C-axis lattice thermal conductivity at 300 K and Poisson's ratio across crystals that contain sodium

This table lists the c-axis lattice thermal conductivity at 300 K and Poisson's ratio of 8 crystals that contain sodium. We calculate all values with PET-OMat-S in UPET.

| crystal | structure | c-axis lattice thermal conductivity at 300 K (W/(m K)) | Poisson's ratio |
|---|---|---|---|
| NaIrS2 | P-3m1 | 2.31 | 0.2792 |
| Na6SeS2 | I4/mmm | 1.99 | 0.2479 |
| NaLi2LaSb2 | P-3m1 | 1.99 | 0.1884 |
| NaLi2LaBi2 | P-3m1 | 1.60 | 0.1889 |
| NaInS2 | R-3m | 1.33 | 0.2557 |
| NaMgAs | P4/nmm | 1.18 | 0.2527 |
| NaLi2LaP2 | P-3m1 | 1.18 | 0.1752 |
| KNaTe | P4/nmm | 0.80 | 0.2604 |

KNaTe shows the lowest c-axis lattice thermal conductivity at 300 K (0.80 W/(m K)), while NaIrS2 shows the highest (2.31 W/(m K)). In these data, the c-axis lattice thermal conductivity at 300 K does not follow the Poisson's ratio in any clear way. Averaged over the 3 crystals that contain sulfur, the c-axis lattice thermal conductivity at 300 K comes to 1.88 W/(m K). The other crystals give a mean of 1.35 W/(m K).